Crystals that contain antimony compared by densities of states near the Fermi level

For 9 crystals that contain antimony, the table gives the densities of states near the Fermi level that LDA calculations in Quantum ESPRESSO 7.5 yield. A relaxation with PBEsol precedes these calculations and supplies the structures. The formula alone fixes the mean atomic mass, so this column does not depend on the calculations.

| crystal | structure | mean atomic mass (u) | DOS within 0.2 eV of the Fermi level (states/eV per atom) |
|---|---|---|---|
| La2CoCuSb4 | P-4m2 | 110.92 | 0.7 |
| Zr2CuSb3 | P-4m2 | 101.88 | 0.6 |
| AlIn4Sb4P | P4mm | 100.43 | 0.5 |
| ZrGeSb | P4/nmm | 95.20 | 0.3 |
| InNi2Sb | Heusler | 88.49 | 0.5 |
| BSb3As4 | Amm2 | 84.47 | 0.3 |
| FeNiSbBr | P3m1 | 79.05 | 1.3 |
| Mn2Sb | P4/nmm | 77.21 | 1.1 |
| GaSb2AsP2 | P3m1 | 75.02 | 0.2 |

Knowing the mean atomic mass of a crystal in this table tells us little about its density of states near the Fermi level. The density of states near the Fermi level ranges from 0.2 states/eV per atom for GaSb2AsP2 to 1.3 states/eV per atom for FeNiSbBr.